Maximum zone-centre phonon frequency without LO shift and electron mean free path at 300 K of crystals of space group Fmmm

We calculated maximum zone-centre phonon frequency without LO shift and electron mean free path at 300 K for 6 crystals of space group Fmmm with PBEsol, running the unnamed code. The values follow.

```
crystal,"max. phonon at Γ, no LO shift (cm⁻¹)",electron mean free path at 300 K (nm)
ZrMoSi,432.8,3.17
TaNbSi,429.4,5.00
HfTaSi,399.4,5.37
TaW2Si6,419.9,12.87
HfMoSi,431.6,3.12
TiMoSi,471.5,2.82
```

- Crystals with a higher maximum zone-centre phonon frequency without LO shift mostly have a shorter electron mean free path at 300 K.
- The tendency fails for ZrMoSi and HfMoSi: maximum zone-centre phonon frequency without LO shift 432.8 cm⁻¹ against 431.6 cm⁻¹, electron mean free path at 300 K 3.17 nm against 3.12 nm. The crystal with the higher maximum zone-centre phonon frequency without LO shift, ZrMoSi, has the longer electron mean free path at 300 K.
- The 3 crystals that contain molybdenum have a mean maximum zone-centre phonon frequency without LO shift of 445.3 cm⁻¹, the others one of 416.2 cm⁻¹.
- TiMoSi has the highest maximum zone-centre phonon frequency without LO shift in the table, 471.5 cm⁻¹. The lowest belongs to HfTaSi, with 399.4 cm⁻¹.